**Calculated minimum direct gap, elastic constant C11 and Poisson's ratio across crystals that contain iodine**

The values of minimum direct gap, elastic constant C11 and Poisson's ratio in the table come from PBE calculations in Quantum ESPRESSO on 8 crystals that contain iodine.

```json
[
  {"crystal": "LiPbI3", "structure": "cubic perovskite", "minimum direct gap (eV)": 1.418, "C11 (GPa)": 36.9, "Poisson's ratio": 0.35},
  {"crystal": "TlPbI3", "structure": "cubic perovskite", "minimum direct gap (eV)": 1.421, "C11 (GPa)": 37.7, "Poisson's ratio": 0.34},
  {"crystal": "LiI", "structure": "wurtzite", "minimum direct gap (eV)": 4.377, "C11 (GPa)": 22.0, "Poisson's ratio": 0.34},
  {"crystal": "CuI", "structure": "zinc blende", "minimum direct gap (eV)": 1.095, "C11 (GPa)": 49.7, "Poisson's ratio": 0.32},
  {"crystal": "CsPbIF2", "structure": "P4/mmm", "minimum direct gap (eV)": 2.188, "C11 (GPa)": 55.2, "Poisson's ratio": 0.32},
  {"crystal": "CsTlI2", "structure": "P-3m1", "minimum direct gap (eV)": 3.028, "C11 (GPa)": 14.1, "Poisson's ratio": 0.32},
  {"crystal": "KI", "structure": "rock salt", "minimum direct gap (eV)": 3.876, "C11 (GPa)": 25.4, "Poisson's ratio": 0.28},
  {"crystal": "Ca3PI3", "structure": "Pm-3m", "minimum direct gap (eV)": 1.342, "C11 (GPa)": 71.5, "Poisson's ratio": 0.24}
]
```

- A higher elastic constant C11 tends to go with a smaller minimum direct gap in this set.
- One exception involves CsPbIF2 and LiPbI3. The elastic constant C11 of CsPbIF2 is higher (55.2 GPa against 36.9 GPa), but its minimum direct gap is larger (2.188 eV against 1.418 eV).
- For the 3 crystals that contain lead, the mean minimum direct gap is 1.676 eV, while the remaining crystals average 2.744 eV.